The table covers 13 point defects in crystals that contain antimony. Their maximum shift of a host atom and density of states near the Fermi level were obtained from calculations with PBEsol in the unnamed code.

```
crystal	crystal structure	defect	max. shift of a host atom (Å)	DOS within 0.4 eV of the Fermi level (states/eV per atom)
GaInSb2	Cm	Sb vacancy (next to 4 In and 2 Sb), cell of 31 atoms	1.41	0.4
Cu2Sb	P4/nmm	Sb vacancy, cell of 23 atoms	0.12	0.3
InBiSbAs	R3m	As-on-Bi antisite, cell of 28 atoms	0.26	0.5
ThSbSe	P4/nmm	Sb vacancy, cell of 23 atoms	0.18	0.6
CaHfAg2Sb4	P4mm	Ca interstitial, cell of 33 atoms	2.09	0.3
GeSb2Se4	R-3m	Ge interstitial, +1.5% biaxial strain in the (0001) plane, cell of 29 atoms	0.63	0.4
Cu3SbTe4	I-42m	Cu-on-Sb antisite, cell of 40 atoms	0.29	0.5
ThSb2	Cmme	Sb vacancy (5-fold site), +1.5% biaxial strain in the (110) plane, cell of 23 atoms	0.11	0.5
Pa3Sb4	I-43d	Pa interstitial, cell of 29 atoms	0.34	2.0
Cu3SbSe4	I-42m	Cu-on-Sb antisite, cell of 32 atoms	0.25	0.5
LaPd2Sb2	P4/nmm	Sb vacancy (4-fold site), cell of 29 atoms	0.13	0.5
Rb2SbCl6	Fm-3m	Cl vacancy, cell of 35 atoms	0.31	0.2
Ga2SbAs	R3m	As-on-Sb antisite (site 1 of 2), cell of 32 atoms	0.12	0.0
```

No systematic dependence of the maximum shift of a host atom on the density of states near the Fermi level is apparent. The Ca interstitial in CaHfAg2Sb4 marks the upper end of the maximum shift of a host atom range with 2.09 Å, and the Sb vacancy in ThSb2 the lower end with 0.11 Å.